Calculated maximum shift of a host atom and outward shift of the neighbours for germanium vacancies

The table lists maximum shift of a host atom and outward shift of the neighbours for 8 germanium vacancies. I calculated every value with PBE, running GPAW.

```
crystal	crystal structure	defect	max. shift of a host atom (Å)	mean outward shift of neighbours (Å)
Si3Ge3SnC	R3m	Ge vacancy (site 1 of 3), cell of 31 atoms	0.217	-0.216
Ge3N4	I-43d	Ge vacancy, cell of 27 atoms	0.098	0.013
SiGe	R3m	Ge vacancy (next to 1 Ge and 3 Si), cell of 31 atoms	0.558	-0.199
Si3Ge	P3m1	Ge vacancy, cell of 35 atoms	0.284	-0.221
Si3Ge7	R3m	Ge vacancy (site 2 of 7), cell of 29 atoms	0.352	-0.336
Ge	R-3m	Ge vacancy, +1.6% biaxial strain in the (111) plane, cell of 31 atoms	0.249	-0.153
NaAlGe	P4/nmm	Ge vacancy, cell of 23 atoms	0.081	-0.078
SiGe5	R3	Ge vacancy (site 5 of 6), cell of 23 atoms	0.583	-0.328
```

Looking at outward shift of the neighbours, the Ge vacancy in Ge3N4 comes out highest at 0.013 Å and the Ge vacancy in Si3Ge7 lowest at -0.336 Å. Crystals with a larger outward shift of the neighbours mostly have a smaller maximum shift of a host atom, though not in every case. The Ge vacancy in SiGe doesn't follow this. Its outward shift of the neighbours is larger than that of the Ge vacancy in Si3Ge (-0.199 Å against -0.221 Å), yet its maximum shift of a host atom, 0.558 Å, is larger than the 0.284 Å of the Ge vacancy in Si3Ge. Averaged over the 5 crystals that contain silicon, the outward shift of the neighbours comes to -0.260 Å. For the rest it is -0.073 Å.